We calculate the formation energy, lattice parameter b and lattice parameter c of 10 crystals of space group Pmmm with SevenNet-0+D3(BJ) in SevenNet, and the following table reports the results.

| crystal | formation energy (eV/atom) | b (Å) | c (Å) |
|---|---|---|---|
| SiGeSn2O8 | -1.88 | 6.465 | 6.5401 |
| ZrTiO4 | -3.18 | 6.728 | 6.7772 |
| HfTiO4 | -3.32 | 6.676 | 6.7080 |
| Hf4SiGeSn2O16 | -2.77 | 6.634 | 6.6671 |
| BaSrHfTiO6 | -3.36 | 5.725 | 5.7283 |
| BaSrTiSnO6 | -2.80 | 5.704 | 5.7251 |
| GeSnO4 | -1.71 | 6.553 | 6.5875 |
| SnSiO4 | -2.04 | 6.408 | 6.4418 |
| SrHfTiPbO6 | -2.94 | 5.670 | 5.6978 |
| ZrHfTi2O8 | -3.25 | 6.703 | 6.7456 |

GeSnO4 shows the highest formation energy in the table (-1.71 eV/atom), while BaSrHfTiO6 shows the lowest (-3.36 eV/atom). The formation energy does not follow the lattice parameter c in any evident way here.